For each of 11 films with (110) faces, the table gives the work function and density of states near the Fermi level as calculated with r2SCAN+SOC in the unnamed plane-wave code. Before these calculations, I relaxed the crystal structures with r2SCAN.

<table>
<tr><th>crystal</th><th>crystal structure</th><th>film</th><th>work function (eV)</th><th>DOS within 0.2 eV of the Fermi level (states/eV per atom)</th></tr>
<tr><td>Th(110)</td><td>fcc</td><td>10.5 Å</td><td>3.0</td><td>1.7</td></tr>
<tr><td>MgNbPt2(110)</td><td>P4/mmm</td><td>4.0 Å</td><td>4.3</td><td>0.7</td></tr>
<tr><td>ThS(110)</td><td>rock salt</td><td>10.0 Å</td><td>3.0</td><td>0.9</td></tr>
<tr><td>Ta8Au(110)</td><td>I4/mmm</td><td>13.6 Å</td><td>4.8</td><td>1.0</td></tr>
<tr><td>Ag4TeSe5(110)</td><td>I4/m</td><td>12.3 Å</td><td>5.0</td><td>0.5</td></tr>
<tr><td>WP2(110)</td><td>C2/m</td><td>8.7 Å</td><td>5.0</td><td>0.4</td></tr>
<tr><td>Y4HfN5(110)</td><td>I4/m</td><td>21.3 Å</td><td>1.8</td><td>0.2</td></tr>
<tr><td>Li2GaAu(110)</td><td>F-43m</td><td>4.4 Å</td><td>3.2</td><td>0.2</td></tr>
<tr><td>Nb8Au(110)</td><td>I4/mmm</td><td>13.7 Å</td><td>4.5</td><td>1.1</td></tr>
<tr><td>ThGe2(110)</td><td>I4_1/amd</td><td>7.1 Å</td><td>3.8</td><td>0.4</td></tr>
<tr><td>ThSi2(110)</td><td>I4_1/amd</td><td>5.8 Å</td><td>3.7</td><td>0.5</td></tr>
</table>

I see no clear connection between the density of states near the Fermi level and the work function of these crystals.